Crystals of space group I-4: formation energy, Debye temperature and Young's modulus

This table covers 15 crystals of space group I-4. For each of them it gives the formation energy, Debye temperature and Young's modulus. The values come from PET-MAD-S 1.6 calculations run in UPET 0.3.1.

| crystal | formation energy (eV/atom) | elastic Debye temperature (K) | Young's modulus (GPa) |
|---|---|---|---|
| ZnCdSn2Sb4 | -0.10 | 197.74 | 53 |
| AlGa4N5 | -0.87 | 671.89 | 289 |
| Cd2SnPbP4 | -0.08 | 242.47 | 66 |
| InCuSn2P4 | -0.18 | 304.45 | 85 |
| ZnCu2GeSe4 | -0.44 | 264.14 | 71 |
| Zn5Te4Se | -0.64 | 233.67 | 64 |
| Si4PbC5 | 0.11 | 757.20 | 354 |
| MgCdSi2As4 | -0.30 | 316.59 | 83 |
| LiZnPSe4 | -0.63 | 223.76 | 39 |
| SiGe4SnN8 | -0.20 | 618.37 | 257 |
| Be2SiSnSb4 | 0.01 | 289.31 | 87 |
| LiZnPTe4 | -0.33 | 163.16 | 29 |
| BeCdGe2As4 | -0.16 | 312.07 | 93 |
| InTlAg2S4 | -0.42 | 166.25 | 32 |
| YAlAg2H8 | -0.03 | 239.02 | 30 |

In most pairs of crystals, the one with the higher Young's modulus also has the higher Debye temperature. An exception appears with ZnCdSn2Sb4 and YAlAg2H8. With 53 GPa, ZnCdSn2Sb4 has the higher Young's modulus, while YAlAg2H8 has 30 GPa. The Debye temperature of ZnCdSn2Sb4, 197.74 K, is lower than the 239.02 K of YAlAg2H8. Taken together, the 4 crystals that contain silicon average 495.37 K in Debye temperature. The remaining crystals average 274.42 K.